The table below gives the ionisation energy, band gap and electron affinity of 13 films with (110) faces. I calculated all values with PBE+D3(BJ) in Quantum ESPRESSO. The geometry of each crystal comes from a prior relaxation with PBEsol.

| crystal | crystal structure | film | ionisation energy (eV) | band gap (eV) | electron affinity (eV) |
|---|---|---|---|---|---|
| CdSe(110) | zinc blende | 6.4 Å | 5.564 | 1.5 | 4.072 |
| AgCl(110) | – | 10 Å, Ag at the surface | 5.438 | 0.9 | 4.522 |
| RbCl(110) | CsCl type | 8.2 Å | 5.438 | 4.2 | 1.219 |
| AlCuSe2(110) | I-42d | 7.9 Å | 5.312 | 1.4 | 3.961 |
| CdTe(110) | zinc blende | 11.4 Å | 5.180 | 1.4 | 3.817 |
| CsI(110) | rock salt | 10.8 Å | 5.166 | 3.6 | 1.592 |
| ZnSe2(110) | Pa-3 | 8.8 Å | 5.146 | 0.9 | 4.226 |
| BAs(110) | zinc blende | 13.5 Å | 5.094 | 0.3 | 4.770 |
| AlCuTe2(110) | I-42d | 8.5 Å | 4.969 | 0.8 | 4.126 |
| In2SbAs(110) | – | 9 Å, Sb at the surface | 4.420 | 0.6 | 3.785 |
| SrCaSbI(110) | P4/mmm | 6.6 Å | 3.880 | 0.8 | 3.036 |
| BaS(110) | rock salt | 11.2 Å | 3.705 | 1.6 | 2.068 |
| RbH(110) | rock salt | 10.5 Å | 3.151 | 2.2 | 0.954 |

A larger electron affinity usually goes with a smaller band gap in this table. The tendency does not hold for CdSe(110) and SrCaSbI(110). The electron affinity is 4.072 eV for CdSe(110) and 3.036 eV for SrCaSbI(110), so it is larger for CdSe(110), whereas the band gap of CdSe(110) (1.5 eV) is larger than that of SrCaSbI(110) (0.8 eV). Another case I found runs against the trend as well. For AgCl(110) the electron affinity is 4.522 eV and for In2SbAs(110) it is 3.785 eV, so AgCl(110) has the larger electron affinity. Even so, the band gap of AgCl(110), 0.9 eV, is larger than that of In2SbAs(110), 0.6 eV. Of the crystals in the table, RbCl(110) has the largest band gap (4.2 eV) and BAs(110) the smallest (0.3 eV).